Band gap and volume per atom of crystals that contain oxygen

The table lists band gap and volume per atom for 9 crystals that contain oxygen, calculated with optB88-vdW in VASP 6.6.1. Unlike the other columns, the mean atomic mass comes from the formula alone.

\begin{tabular}{lrrrr}
\hline
crystal & structure & band gap (eV) & volume per atom (Å³) & mean atomic mass (u) \\
\hline
Ca3GaO & Pm-3m & 0.00 & 21.55 & 41.2 \\
Bi2SO2 & Pnnm & 0.85 & 18.11 & 96.4 \\
K3NaTe2O8 & P-3m1 & 2.37 & 17.43 & 37.4 \\
NaBiO2 & P4mm & 1.03 & 15.60 & 66.0 \\
SrCrO2 & P4/mmm & 0.00 & 13.66 & 42.9 \\
KLiNb2O6 & R3 & 2.77 & 12.74 & 32.8 \\
LuTa2InO8 & P2 & 3.51 & 12.54 & 65.0 \\
Li2NbSbO6 & R3 & 2.90 & 11.39 & 32.5 \\
Hf3SnO8 & P-43m & 3.84 & 11.14 & 65.2 \\
\hline
\end{tabular}

The volume per atom ranges from 11.14 Å³ for Hf3SnO8 to 21.55 Å³ for Ca3GaO. The band gap and the volume per atom largely run against each other: a larger band gap usually comes with a smaller volume per atom. An exception: the band gap of K3NaTe2O8 is larger than that of SrCrO2 (2.37 eV against 0.00 eV), whereas its volume per atom is larger (17.43 Å³ against 13.66 Å³).